Calculated values of the density and formation energy are presented for 7 crystals that contain copper. The calculations were carried out with SevenNet at the SevenNet-l3i5 level.

| crystal | density (g/cm³) | formation energy (eV/atom) |
|---|---|---|
| AlCuS2 (P6_3/mmc) | 3.39 | -0.7235 |
| La2YCu3O6 (C2/m) | 5.18 | -2.3443 |
| CdCu2SnSe4 (I-42m) | 5.51 | -0.3760 |
| Cu2HgSnTe4 (Aem2) | 6.39 | -0.1593 |
| SrCu3Ru4O12 (Im-3) | 6.83 | -1.0488 |
| InNiCu (P3m1) | 8.93 | -0.0165 |
| NbCo3Cu3Ru (P-4m2) | 9.45 | 0.1369 |

Of the crystals considered, NbCo3Cu3Ru has the highest density, at 9.45 g/cm³, whereas AlCuS2 has the lowest, at 3.39 g/cm³. In broad terms, the density tends to be higher where the formation energy is higher. Comparing CdCu2SnSe4 with SrCu3Ru4O12 illustrates a departure from the trend. With a formation energy of -0.3760 eV/atom against -1.0488 eV/atom, CdCu2SnSe4 might be expected to follow the pattern, yet its density of 5.51 g/cm³ is lower than the 6.83 g/cm³ found for SrCu3Ru4O12.